Table of longitudinal speed of sound, elastic constant C33 and volume per atom for crystals that contain indium

The following 8 crystals that contain indium were calculated with PBEsol. The program was VASP 6.6.1. The table shows their longitudinal speed of sound, elastic constant C33 and volume per atom.

| crystal | longitudinal speed of sound (km/s) | C33 (GPa) | volume per atom (Å³) |
|---|---|---|---|
| AlIn2N3 (I-4m2) | 6.371 | 202.83 | 13.63 |
| In2Ir (I4/mcm) | 3.856 | 192.19 | 19.66 |
| InBAs2 (R3m) | 4.567 | 185.82 | 20.41 |
| NaInSe2 (R-3m) | 3.826 | 61.01 | 23.80 |
| GaIn2As2P (P3m1) | 4.465 | 122.34 | 25.42 |
| SrIn2 (P6/mmm) | 3.328 | 34.15 | 28.82 |
| Al3InSb4 (P-4m2) | 4.316 | 74.29 | 30.57 |
| InTe (I4/mcm) | 2.716 | 62.00 | 30.62 |

An inverse trend is visible. Crystals with a larger volume per atom mostly show a lower elastic constant C33. Not every pair follows this. Al3InSb4 has a volume per atom of 30.57 Å³, and NaInSe2 one of 23.80 Å³. The elastic constant C33 of Al3InSb4 is higher, however, at 74.29 GPa compared with 61.01 GPa. The volume per atom reaches its maximum for InTe and its minimum for AlIn2N3. The two values are 30.62 Å³ and 13.63 Å³.